### Computed ionisation energy, surface energy, electron affinity and band gap across films with (110) faces

Here are 16 films with (110) faces, with their ionisation energy, surface energy, electron affinity and band gap as calculated with r2SCAN using the unnamed plane-wave code.

| crystal | crystal structure | film | ionisation energy (eV) | surface energy (J/m²) | electron affinity (eV) | band gap (eV) |
|---|---|---|---|---|---|---|
| LiF(110) | rock salt | 21.3 Å | 7.566 | 0.93 | 0.6 | 7.0 |
| SrF2(110) | fluorite | 4.1 Å | 7.399 | 0.58 | 0.7 | 6.7 |
| MgSiO3(110) | Cmcm | 10.3 Å | 6.279 | 1.61 | 2.2 | 4.1 |
| ScAlN2(110) | P4/mmm | 17.2 Å | 3.746 | 1.11 | 2.3 | 1.5 |
| Ba2YNbO6(110) | Fm-3m | 11.9 Å | 5.412 | 1.39 | 2.4 | 3.0 |
| AlN(110) | zinc blende | 18.6 Å | 5.815 | 2.52 | 2.5 | 3.3 |
| CuCl(110) | zinc blende | 11.2 Å | 5.569 | -0.03 | 3.7 | 1.9 |
| InSb(110) | zinc blende | 9.1 Å | 4.787 | 0.43 | 3.8 | 1.0 |
| LaBiTe2O(110) | P4/nmm | 8.5 Å | 4.542 | 0.43 | 4.0 | 0.6 |
| GaN(110) | zinc blende | 8.1 Å | 5.903 | 2.03 | 4.0 | 1.9 |
| Mg2SbN3(110) | Cmc2_1 | 10.2 Å | 5.619 | 1.76 | 4.1 | 1.5 |
| ZrGeTe4(110) | Cmc2_1 | 11.6 Å | 4.870 | 0.58 | 4.2 | 0.6 |
| AlGaInP3(110) | C222_1 | 15.9 Å | 5.196 | 1.45 | 4.3 | 0.9 |
| CdSiP2(110) | I-42d | 14.0 Å | 5.683 | 0.81 | 4.3 | 1.4 |
| ThCl4(110) | I4_1/amd | 9.0 Å | 8.543 | 0.30 | 4.4 | 4.1 |
| TiO2(110) | rutile | 13.0 Å | 7.706 | 0.61 | 5.2 | 2.5 |

Looking at ionisation energy alone, ThCl4(110) leads with 8.543 eV, and ScAlN2(110) trails with 3.746 eV. Where the band gap is larger, the ionisation energy is mostly higher too.

Not every pair fits. With a band gap of 1.5 eV, ScAlN2(110) is ahead of AlGaInP3(110) at 0.9 eV, but its ionisation energy of 3.746 eV is lower than the 5.196 eV of AlGaInP3(110). The comparison of MgSiO3(110) with TiO2(110) runs against the trend as well. Although MgSiO3(110) has the larger band gap (4.1 eV versus 2.5 eV), the ionisation energy of MgSiO3(110), at 6.279 eV, is lower than the 7.706 eV found for TiO2(110). On average, the ionisation energy comes to 4.919 eV for the 3 crystals that contain aluminium, and to 6.144 eV for the rest.